Point defects in crystals that contain carbon compared by substitution energy and density of states near the Fermi level

Each row of the table belongs to one of 10 point defects in crystals that contain carbon and gives substitution energy and density of states near the Fermi level, calculated with r2SCAN in the unnamed code.

| crystal | crystal structure | defect | substitution energy (eV) | DOS within 0.4 eV of the Fermi level (states/eV per atom) |
|---|---|---|---|---|
| WC | WC type | F-doped, cell of 36 atoms | 1.129 | 0.19 |
| TaNb2SiC4 | P3m1 | B-doped, cell of 32 atoms | 0.726 | 0.36 |
| Ti6Ga2C | P4/mmm | W-doped, cell of 36 atoms | 0.491 | 0.91 |
| TaNbC2 | P-6m2 | V-doped, cell of 32 atoms | 0.338 | 0.38 |
| B13C2 | R-3m | N-doped, cell of 60 atoms | 0.290 | 0.16 |
| Nb2GaC | P6_3/mmc | Ge-doped, cell of 32 atoms | 0.132 | 0.40 |
| Ti3Ta3Si2C4 | P3m1 | Hf-doped, cell of 48 atoms | -0.427 | 0.34 |
| Ti3CN2 | C2/m | F-doped, cell of 36 atoms | -0.789 | 0.35 |
| Hf5C2N3 | R-3m | O-doped, cell of 30 atoms | -1.539 | 0.23 |
| Ti8C5 | R-3m | N-doped, cell of 52 atoms | -2.088 | 0.46 |

With 0.91 states/eV per atom, W-doped Ti6Ga2C has the highest density of states near the Fermi level in the table, while N-doped B13C2 has the lowest, 0.16 states/eV per atom. The density of states near the Fermi level does not follow the substitution energy in any clear way across these crystals. The 4 crystals that contain titanium have a mean density of states near the Fermi level of 0.52 states/eV per atom, the others one of 0.29 states/eV per atom. The defects are neutral, and their energies are for atoms exchanged with the pure elements.